## Calculated density of states near the Fermi level, work function and mean nearest-neighbour distance of sheets that contain niobium

Below are 6 sheets that contain niobium with their density of states near the Fermi level, work function and mean nearest-neighbour distance. Every value comes from a WC calculation in SIESTA 5.4.2.

| crystal | DOS within 0.2 eV of the Fermi level (states/eV per atom) | work function (eV) | mean nearest-neighbour distance (Å) |
|---|---|---|---|
| NbSnS4 | 0.55 | 6.2 | 2.5060 |
| NbMoS4 | 0.50 | 6.1 | 2.4248 |
| ZrNbWS6 | 0.47 | 6.0 | 2.4586 |
| NbWS4 | 0.46 | 6.0 | 2.4237 |
| HfNbSe4 | 0.44 | 5.1 | 2.6262 |
| NbWMoS6 | 0.36 | 5.9 | 2.4169 |

Of all entries, NbSnS4 shows the highest density of states near the Fermi level and NbWMoS6 the lowest density of states near the Fermi level. There is a tendency for the work function to be larger in crystals whose density of states near the Fermi level is higher. HfNbSe4 and NbWMoS6 go against the tendency. With 0.44 states/eV per atom against 0.36 states/eV per atom, the density of states near the Fermi level of HfNbSe4 is higher, while its work function, 5.1 eV, is smaller than that of NbWMoS6, 5.9 eV. The 3 crystals that contain tungsten have a mean density of states near the Fermi level of 0.43 states/eV per atom, the others one of 0.50 states/eV per atom.